The table below lists 14 magnesium vacancies with their outward shift of the neighbours, maximum shift of a host atom and defect formation energy. All of these values come from SevenNet-0 calculations run in SevenNet 0.13.0.

```
crystal     crystal structure                                                                              defect  mean outward shift of neighbours (Å)  max. shift of a host atom (Å)  defect formation energy (eV)
MgZnO2                   Cmmm                                                        Mg vacancy, cell of 31 atoms                                   0.3                          0.437                           7.6
MgZn2O3                 I-4m2                                                        Mg vacancy, cell of 29 atoms                                   0.3                          0.290                           7.9
Mg3CdF8                  P2/m                                          Mg vacancy (site 2 of 2), cell of 23 atoms                                   0.2                          0.263                          12.0
MgS                      P3m1                                          Mg vacancy (site 3 of 8), cell of 63 atoms                                   0.2                          0.307                           5.1
MgF2                   rutile               Mg vacancy, +1.5% biaxial strain in the (001) plane, cell of 23 atoms                                   0.2                          0.202                           1.7
Mg2Ga3InO8               R-3m                                                        Mg vacancy, cell of 27 atoms                                   0.1                          0.191                           8.3
SrMgSe2                  R-3m              Mg vacancy, −1.5% biaxial strain in the (0001) plane, cell of 27 atoms                                   0.1                          0.119                           4.1
Mg5ZnS6                  Cmmm                                          Mg vacancy (site 3 of 3), cell of 23 atoms                                   0.1                          0.325                           4.5
Mg2Ge            antifluorite                                                        Mg vacancy, cell of 23 atoms                                   0.1                          0.150                           1.3
Mg4Te3Se                 P3m1  Mg vacancy (site 3 of 4), −1% biaxial strain in the (0001) plane, cell of 31 atoms                                   0.0                          0.132                           3.1
MgCuSb           half-Heusler                                                        Mg vacancy, cell of 23 atoms                                   0.0                          0.041                           1.1
MgRuN2                    R3m                                                        Mg vacancy, cell of 27 atoms                                  -0.1                          0.411                           2.2
RbMg4ScAs4               P2/m                                          Mg vacancy (7-fold site), cell of 29 atoms                                  -0.1                          0.531                           1.9
MgTe                 wurtzite                                                        Mg vacancy, cell of 35 atoms                                  -0.2                          0.218                           0.4
```

The defect formation energy is highest for the Mg vacancy in Mg3CdF8 (12.0 eV) and lowest for the Mg vacancy in MgTe (0.4 eV). In general, a higher defect formation energy comes with a larger outward shift of the neighbours in this table, with some exceptions. Not every pair fits. For the Mg vacancy in Mg2Ga3InO8 the defect formation energy is 8.3 eV and for the Mg vacancy in MgF2 it is 1.7 eV, so the Mg vacancy in Mg2Ga3InO8 is ahead there. Its outward shift of the neighbours, however, is smaller: 0.1 Å for the Mg vacancy in Mg2Ga3InO8, 0.2 Å for the Mg vacancy in MgF2. Averaged over the 3 crystals that contain oxygen, the defect formation energy is 7.9 eV. Over the remaining crystals it is 3.4 eV.

The energies refer to neutral defects, where atoms are exchanged with the pure elements.